# Crystals that contain bismuth compared by mean nearest-neighbour distance and band gap

Using the unnamed code and r2SCAN+D3(BJ), the mean nearest-neighbour distance and band gap were calculated for 9 crystals that contain bismuth, as listed in the table below. Unlike the other columns, the mean atomic mass is not computed but simply read off from the formula.

| crystal | structure | mean nearest-neighbour distance (Å) | band gap (eV) | mean atomic mass (u) |
|---|---|---|---|---|
| LaAl2BiO6 | I-42m | 2.015 | 3.064 | 49.78 |
| LaAl2BiO6 | P-3m1 | 1.956 | 2.616 | 49.78 |
| AuBiCl4 | Cmmm | 2.674 | 1.205 | 91.29 |
| LuBiS2O | P4/nmm | 2.441 | 1.003 | 92.81 |
| BiCl | C2/m | 2.831 | 0.742 | 122.22 |
| Bi2TeSe2 | R3m | 2.970 | 0.639 | 140.70 |
| Bi2Sb2Te5Se | Pm | 3.028 | 0.403 | 137.85 |
| Ca3Ag3Bi2P | P-6 | 2.843 | 0.000 | 99.20 |
| AlInBiAs | R3m | 2.568 | 0.000 | 106.43 |

The mean nearest-neighbour distance ranges from 1.956 Å for LaAl2BiO6 (P-3m1) up to 3.028 Å for Bi2Sb2Te5Se. A higher mean atomic mass tends to come with a larger mean nearest-neighbour distance in this table. LuBiS2O does not fit this tendency. Its mean atomic mass is higher than that of AuBiCl4 (92.81 u against 91.29 u), yet its mean nearest-neighbour distance is smaller (2.441 Å against 2.674 Å).